### Calculated surface energy and band gap for films that contain phosphorus

For 9 films that contain phosphorus, the table gives the surface energy and band gap. These values come from calculations with PBEsol, carried out in Quantum ESPRESSO.

| crystal | crystal structure | film | surface energy (J/m²) | band gap (eV) |
|---|---|---|---|---|
| VP(10-10) | NiAs type | 5.3 Å | 1.903 | 0.000 |
| Ru2AsP(100) | Pmn2_1 | 6.4 Å | 1.675 | 0.000 |
| VNiP(110) | half-Heusler | 9.5 Å | 1.638 | 0.000 |
| NbPS(001) | Immm | 6.0 Å | 1.577 | 0.000 |
| Al2InAsP2(100) | Imm2 | 6.0 Å | 0.863 | 0.441 |
| CaGeBP(100) | P4/nmm | 8.0 Å | 0.731 | 0.000 |
| Al2GaP2N(11-20) | P3m1 | 7.3 Å | 0.634 | 1.368 |
| In5Sb3AsP(11-20) | R3m | 6.7 Å | 0.477 | 0.279 |
| Li3AgPCl(11-20) | R3m | 10.6 Å | 0.372 | 1.494 |

The surface energy spans from 0.372 J/m² for Li3AgPCl(11-20) up to 1.903 J/m² for VP(10-10). As a rule, though not a strict one, the crystals with a larger band gap are those with a lower surface energy. Al2InAsP2(100) does not fit this tendency: its band gap is larger than that of CaGeBP(100) (0.441 eV against 0.000 eV), yet its surface energy is higher (0.863 J/m² against 0.731 J/m²).